For 14 films that contain aluminium we computed the ionisation energy and electron affinity with LDA in CP2K 2026.2, and the results are collected in the table. The crystal structures were relaxed beforehand with PBE, a different method from the one used for these values.

```
crystal,crystal structure,film,ionisation energy (eV),electron affinity (eV)
Al2CS(11-20),R3m,6.9 Å,4.9,3.9
Al2O3(0001),R-3c,6.6 Å,7.3,2.3
AlGa2P3(11-20),P3m1,3.9 Å,5.9,4.0
Al2Ga2InSb5(11-20),R3m,4.5 Å,5.2,4.0
AlTlAsP(010),Pm,10.4 Å,5.3,4.5
Al4GaAs5(11-20),R3m,4.1 Å,5.6,3.8
Al4GaAsP4(010),Cm,5.9 Å,5.6,5.3
Al3SbAsP(11-20),P3m1,6.2 Å,5.2,5.1
AlP(11-20),wurtzite,7.8 Å,6.0,4.1
Al2AsP(100),P-4m2,17.9 Å,5.5,4.6
AlN(11-20),P6_3/mmc,9.9 Å,4.9,2.8
Sc5AlN6(100),C2/m,13.4 Å,3.8,3.7
Al2SbP(11-20),R3m,6.2 Å,5.2,5.2
AlGa5As6(010),Cm,18.3 Å,5.0,4.4
```

In the ionisation energy column the two ends are Al2O3(0001) and Sc5AlN6(100): Al2O3(0001) has the highest ionisation energy with 7.3 eV, and Sc5AlN6(100) the lowest ionisation energy with 3.8 eV. Taken side by side, the electron affinity and the ionisation energy of these crystals scatter without a clear pattern.